The table lists the elastic constant C33 and Debye temperature of 9 crystals that contain tin, calculated with SevenNet-0 in SevenNet.

| crystal | C33 (GPa) | elastic Debye temperature (K) |
|---|---|---|
| Sr2HfSnO6 (P4/m) | 308.7 | 486.4 |
| Ti3SnPb2O9 (P-3m1) | 283.2 | 481.9 |
| NaLaSn2O6 (P4/mmm) | 250.4 | 464.0 |
| ZnSnO3 (R3c) | 223.7 | 462.2 |
| Cs2SnPbF6 (P4/mmm) | 76.1 | 207.7 |
| ZrHfSnSe6 (P3m1) | 72.4 | 179.5 |
| Mg6InSn (P4/mmm) | 52.1 | 169.5 |
| SnO2 (P3_221) | 49.8 | 165.6 |
| CuAgHgSnTe4 (I-4) | 45.4 | 123.8 |

Arranging the crystals by elastic constant C33 reproduces their sequence by Debye temperature in full. Averaged over the 5 crystals that contain oxygen, the Debye temperature is 412.0 K, against 170.1 K for the rest.